## Table of distance to the site's neighbours and change in volume per atom, point defects in crystals that contain sulfur

The table lists the distance to the site's neighbours and change in volume per atom of 11 point defects in crystals that contain sulfur. All values were calculated with MACE-MPA-0+D3(BJ) in MACE.

| crystal | crystal structure | defect | mean distance to neighbours (Å) | change in volume (%) |
|---|---|---|---|---|
| CdS | zinc blende | 6.25% I | 2.9809 | 2.3 |
| WSeS | R3m | Te-doped, cell of 36 atoms | 2.6807 | 1.3 |
| GaS | P6_3/mmc | 6.25% Cd | 2.5176 | 1.2 |
| ZrSn4Se2S8 | P3m1 | 8.33% Bi | 2.8076 | 0.8 |
| ZrSnSe2S2 | P3m1 | 25% Cl | 2.6761 | 0.7 |
| MgZnHg2S4 | Pmm2 | 6.25% As | 2.5789 | 0.7 |
| WMoSe2S2 | P-6m2 | As-doped, cell of 24 atoms | 2.5465 | 0.6 |
| ZnCd2SeS2 | Imm2 | 10% In | 2.4952 | -0.1 |
| ZrSeS | P3m1 | As-doped, cell of 27 atoms | 2.7338 | -0.2 |
| Zn3CdS4 | P3m1 | In-doped, cell of 32 atoms | 2.4631 | -0.4 |
| BeCdSeS | R3m | N-doped, cell of 28 atoms | 1.5712 | -2.9 |

A larger change in volume per atom usually goes with a larger distance to the site's neighbours in this table. The trend fails for GaS with 6.25% Cd against As-doped ZrSeS. Change in volume per atom: 1.2 % and -0.2 %. Distance to the site's neighbours: 2.5176 Å and 2.7338 Å. The distance to the site's neighbours of GaS with 6.25% Cd is smaller despite the larger change in volume per atom. The change in volume per atom spans from -2.9 % for N-doped BeCdSeS to 2.3 % for CdS with 6.25% I.